Distance to the site's neighbours and change in volume per atom of point defects in crystals that contain iridium

The distance to the site's neighbours and change in volume per atom given below were computed for 8 point defects in crystals that contain iridium at the MACE-MPA-0 level, with MACE 0.3.16 used for all runs.

```
crystal     crystal structure                      defect  mean distance to neighbours (Å)  change in volume (%)
Ir3Ru7                   P3m1                    14.3% Mn                           2.6328                −1.575
BaIn9Ir2               P6/mmm  Zn-doped, cell of 24 atoms                           3.0644                −1.035
AlIr                CsCl type  Zn-doped, cell of 32 atoms                           2.6334                 0.055
Al4CoCu2Ir               P4mm                    6.25% Ge                           2.6396                 0.571
RhIrO4                 Pmn2_1                     12.5% N                           1.9327                 0.648
IrMo3                   Pm-3n  Au-doped, cell of 32 atoms                           2.8035                 0.812
Ir                        fcc  Ta-doped, cell of 27 atoms                           2.7184                 1.069
Al4Co2NiIr               Pmmm                      25% Cu                           2.5188                 1.460
```

No clear relation between distance to the site's neighbours and change in volume per atom is seen in this table. The largest distance to the site's neighbours in the table is found for Zn-doped BaIn9Ir2 (3.0644 Å), and the smallest distance to the site's neighbours for RhIrO4 with 12.5% N (1.9327 Å).